The table below lists the bulk modulus, shear modulus and Poisson's ratio of 15 crystals of space group Cm, calculated with SevenNet-l3i5+D3(BJ) in SevenNet 0.13.0.

```
crystal      bulk modulus (GPa)  shear modulus (GPa)  Poisson's ratio
In6Te4SeS                 24.90                 11.2           0.3051
Mg4ZnCdTe6                40.20                 11.6           0.3688
GaIn5Sb5As                43.03                 13.4           0.3593
Bi2Sb2Te5S                36.14                 15.6           0.3110
GaIn5SbAs5                51.97                 19.8           0.3306
Zr2Se3S                   37.73                 20.9           0.2665
ZrHf3N4Cl4                58.61                 27.0           0.3003
Sc2AlGaS6                 67.34                 28.8           0.3127
Al3In5As4P4               61.81                 30.0           0.2910
WMo2Se3S3                 62.12                 30.1           0.2914
AlGa4As4P                 69.21                 30.5           0.3078
Mg3Cd3Se2S4               73.97                 35.0           0.2956
SnSiO3                    64.07                 37.0           0.2577
Y3AlGa2N6                132.89                 39.0           0.3664
AlGaIn2O6                161.65                 50.1           0.3594
```

The shear modulus ranges from 11.2 GPa for In6Te4SeS to 50.1 GPa for AlGaIn2O6. In the majority of cases, the crystals of higher shear modulus are also those of higher bulk modulus.

An exception is Bi2Sb2Te5S. Its shear modulus (15.6 GPa) is higher than that of Mg4ZnCdTe6 (11.6 GPa), yet its bulk modulus, 36.14 GPa, is lower than the 40.20 GPa of Mg4ZnCdTe6. Averaged over the 3 crystals that contain tellurium, the shear modulus is 12.8 GPa. The remaining crystals average 30.1 GPa.